## Volume per atom and formation energy of crystals that contain copper

Listed: 19 crystals that contain copper, with their volume per atom and formation energy from PBEsol calculations in VASP.

<table>
<tr><th>crystal</th><th>structure</th><th>volume per atom (Å³)</th><th>formation energy (eV/atom)</th></tr>
<tr><td>Rb2CuSbBr6</td><td>P-3m1</td><td>31.3</td><td>−1.1209</td></tr>
<tr><td>LaCuGe</td><td>P6_3/mmc</td><td>21.2</td><td>−0.6746</td></tr>
<tr><td>Zn2Cu4SiGeS8</td><td>C2</td><td>17.9</td><td>−0.5415</td></tr>
<tr><td>Ba2Cu3As2O2</td><td>I4/mmm</td><td>17.8</td><td>−1.1009</td></tr>
<tr><td>InCuO</td><td>P4_322</td><td>17.8</td><td>−0.4535</td></tr>
<tr><td>Al8NiCuW2</td><td>P4/mmm</td><td>17.3</td><td>−0.1527</td></tr>
<tr><td>LaCu2Pt3</td><td>Cmmm</td><td>17.0</td><td>−0.6187</td></tr>
<tr><td>InCoCu</td><td>P3m1</td><td>14.6</td><td>0.4149</td></tr>
<tr><td>CoCuPt</td><td>half-Heusler</td><td>14.3</td><td>0.5232</td></tr>
<tr><td>Nb2CoCu</td><td>Pm</td><td>14.0</td><td>−0.0014</td></tr>
<tr><td>AlGaCu10Hg4</td><td>Cmmm</td><td>14.0</td><td>0.0043</td></tr>
<tr><td>NiCu4PdSn2</td><td>Pmm2</td><td>13.9</td><td>−0.1545</td></tr>
<tr><td>YGaCu2O4</td><td>P-3m1</td><td>13.1</td><td>−1.8055</td></tr>
<tr><td>NbCoCu</td><td>Imma</td><td>12.7</td><td>−0.0092</td></tr>
<tr><td>NaLu2CuO4</td><td>I-4m2</td><td>12.3</td><td>−2.6639</td></tr>
<tr><td>TiCoNiCu</td><td>P4mm</td><td>11.8</td><td>−0.1396</td></tr>
<tr><td>AlCoCu</td><td>I4mm</td><td>11.5</td><td>−0.2209</td></tr>
<tr><td>Fe2CoCu</td><td>Pmmm</td><td>11.0</td><td>0.1017</td></tr>
<tr><td>LiCo2CuO4</td><td>C2/m</td><td>9.7</td><td>−1.1557</td></tr>
</table>

Of all entries, Rb2CuSbBr6 has the largest volume per atom and LiCo2CuO4 the smallest: 31.3 Å³ and 9.7 Å³. Sorting by formation energy gives no clear order in the volume per atom.